**The electron affinity, ionisation energy and minimum direct gap of films with (11-20) faces**

Below you will find 7 films with (11-20) faces, each with its electron affinity, ionisation energy and minimum direct gap. These numbers were calculated, not measured: the method is PBEsol, and the program is VASP. The crystal structures themselves come from an earlier relaxation with PBE, a separate method.

| crystal | crystal structure | film | electron affinity (eV) | ionisation energy (eV) | minimum direct gap (eV) |
|---|---|---|---|---|---|
| ScInO3(11-20) | R3c | 10.9 Å | 4.70 | 6.627 | 1.929 |
| ZnS(11-20) | R3m | 7.7 Å | 3.70 | 6.185 | 2.485 |
| AlN(11-20) | wurtzite | 11.0 Å | 2.94 | 5.850 | 2.914 |
| LiScS2(11-20) | R-3m | 5.5 Å | 3.91 | 4.912 | 1.005 |
| AlGa2SbAs2(11-20) | P3m1 | 8.4 Å | 4.05 | 4.944 | 1.049 |
| ZnHg4Se5(11-20) | R3m | 8.7 Å | 4.78 | 5.488 | 0.713 |
| ZnCd2S3(11-20) | P3m1 | 4.1 Å | 3.84 | 6.098 | 2.260 |

As a general tendency, the electron affinity is smaller where the minimum direct gap is larger. Here is one case that does not fit: the minimum direct gap is 1.929 eV for ScInO3(11-20) and 1.005 eV for LiScS2(11-20), while the electron affinity is 4.70 eV for ScInO3(11-20) and 3.91 eV for LiScS2(11-20), so ScInO3(11-20) has the larger electron affinity of the two. The largest electron affinity belongs to ZnHg4Se5(11-20) (4.78 eV), and the smallest to AlN(11-20) (2.94 eV).